The table lists the effective hole mass and minimum direct gap of 11 crystals of space group P-4m2, calculated with GLLB-SC in GPAW. Structural relaxation was done beforehand with PBEsol, a different method from that of the calculations themselves. The mean atomic mass requires no calculation beyond the formula, so it is not a computed result.

```
crystal     mean atomic mass (u)  hole mass (mₑ)  minimum direct gap (eV)
AlGa2InAs4                 72.62             0.1                     1.00
ZnCd2HgTe4                125.15             0.1                     0.89
ZnCd2HgSe4                100.83             0.2                     0.87
Al3GaSb4                   79.71             0.2                     1.51
Ga6AsP5                    54.01             0.2                     2.41
GaAl3As4                   56.29             0.2                     2.47
Cd2SeS                     83.96             0.3                     1.81
GaAlP2                     39.66             0.3                     2.66
ZnPbS2                     84.17             0.6                     2.51
CdPbS2                     95.93             0.9                     2.54
ScAlN2                     24.99             2.3                     5.22
```

Among these crystals, the minimum direct gap is largest for ScAlN2 and smallest for ZnCd2HgSe4, at 5.22 eV and 0.87 eV respectively. There is a tendency for a larger minimum direct gap to go with a larger effective hole mass. AlGa2InAs4 and ZnCd2HgSe4 go against this tendency. The minimum direct gap of AlGa2InAs4 is larger (1.00 eV against 0.87 eV), while its effective hole mass is smaller: 0.1 mₑ against 0.2 mₑ.